# Calculated gap between filled and empty levels and outward shift of the neighbours of point defects in crystals that contain cadmium

The table collects the calculated gap between filled and empty levels and outward shift of the neighbours of 9 point defects in crystals that contain cadmium, obtained with r2SCAN as implemented in the unnamed plane-wave code.

```
crystal      crystal structure                                              defect  gap between filled and empty levels (eV)  mean outward shift of neighbours (Å)
MgCd5S6                   P3m1          Cd vacancy (site 5 of 5), cell of 47 atoms                                      0.00                                -0.083
Cd6SnO8                  Fm-3m           O vacancy (6-fold site), cell of 29 atoms                                      0.00                                -0.040
ZnCd3O4                  P-43m                        Cd vacancy, cell of 31 atoms                                      0.00                                 0.162
ZnCdSn2O6                   R3                        Cd vacancy, cell of 39 atoms                                      0.08                                 0.075
Cd3Hg2Se2S3                R3m         Se vacancy (next to 4 Cd), cell of 39 atoms                                      0.49                                -0.301
Cd4HgTe4Se                Imm2  Hg-on-Cd antisite (next to 4 Te), cell of 30 atoms                                      0.52                                 0.008
Zn3CdAs8                  C222   Cd-on-Zn antisite (site 2 of 2), cell of 24 atoms                                      0.67                                 0.124
CdO                   P4_2/mnm                         O vacancy, cell of 31 atoms                                      1.26                                -0.220
ZnCd5S6                   P3m1           S vacancy (site 4 of 6), cell of 47 atoms                                      1.31                                -0.032
```

The outward shift of the neighbours is largest for the Cd vacancy in ZnCd3O4 (0.162 Å) and smallest for the Se vacancy in Cd3Hg2Se2S3 (-0.301 Å). Within this set, the outward shift of the neighbours cannot be inferred from the gap between filled and empty levels, as no clear trend connects the two. Averaged over the 4 crystals that contain zinc, the outward shift of the neighbours is 0.082 Å. For the other crystals, the average is -0.127 Å.